Calculations with PBE in VASP give the maximum atomic spin moment, mean nearest-neighbour distance and density of states near the Fermi level of 11 crystals that contain samarium, collected in the table below.

```
crystal    structure  max. spin moment of an atom (μB)  mean nearest-neighbour distance (Å)  DOS within 0.2 eV of the Fermi level (states/eV per atom)
SmGa3Pd        I-4m2                              5.42                                 2.70                                                      1.909
SmGa3Au        I-4m2                              5.44                                 2.71                                                      1.786
SmLuIn2      Heusler                              5.48                                 3.29                                                      2.403
Sm3InN         Pm-3m                              5.41                                 2.71                                                      3.956
SmY2ClO4      P4/mmm                              4.97                                 2.37                                                      0.601
SmGa3Pt        I-4m2                              5.42                                 2.69                                                      1.869
SmTiSO2       P4/mmm                              5.43                                 2.23                                                      1.603
SmGa3Cu        I-4m2                              5.42                                 2.67                                                      1.797
SmCd       CsCl type                              5.52                                 3.38                                                      3.856
Sm2TiAlO6        R-3                              5.29                                 2.03                                                      1.558
SmYCuO4         I4mm                              4.92                                 2.13                                                      0.761
```

Looking at maximum atomic spin moment alone, SmCd leads with 5.52 μB, and SmYCuO4 trails with 4.92 μB. As a rule, mean nearest-neighbour distance and maximum atomic spin moment rise together in this table. Sm3InN and SmTiSO2 go against this tendency. Sm3InN has the larger mean nearest-neighbour distance (2.71 Å against 2.23 Å), yet its maximum atomic spin moment is smaller than that of SmTiSO2: 5.41 μB compared with 5.43 μB.